For 8 crystals of space group I4/mmm that contain platinum, the Young's modulus, transverse speed of sound, bulk modulus and Poisson's ratio were calculated with SevenNet-l3i5 using SevenNet, and the results are given below.

| crystal | Young's modulus (GPa) | transverse speed of sound (km/s) | bulk modulus (GPa) | Poisson's ratio |
|---|---|---|---|---|
| Al2Co2Pt | 159.8 | 2.449 | 189.56 | 0.36 |
| Cu2Pt2Te3S | 81.1 | 1.744 | 106.67 | 0.37 |
| PtRhRu2 | 244.9 | 2.510 | 280.21 | 0.35 |
| Mn5CoPt2 | 193.8 | 2.479 | 168.30 | 0.31 |
| LaPt2Si2 | 98.5 | 1.849 | 131.77 | 0.38 |
| MnCo5Pt2 | 240.3 | 2.759 | 176.85 | 0.27 |
| NbPt8 | 148.8 | 1.669 | 236.40 | 0.40 |
| PtRhIr2 | 263.8 | 2.254 | 299.06 | 0.35 |

The highest transverse speed of sound in the table belongs to MnCo5Pt2, at 2.759 km/s, and the lowest to NbPt8, at 1.669 km/s. Crystals with a higher transverse speed of sound mostly have a lower Poisson's ratio. The tendency does not hold for Al2Co2Pt and PtRhIr2. Although the transverse speed of sound of Al2Co2Pt, 2.449 km/s, is higher than that of PtRhIr2, 2.254 km/s, its Poisson's ratio of 0.36 is higher than the 0.35 of PtRhIr2.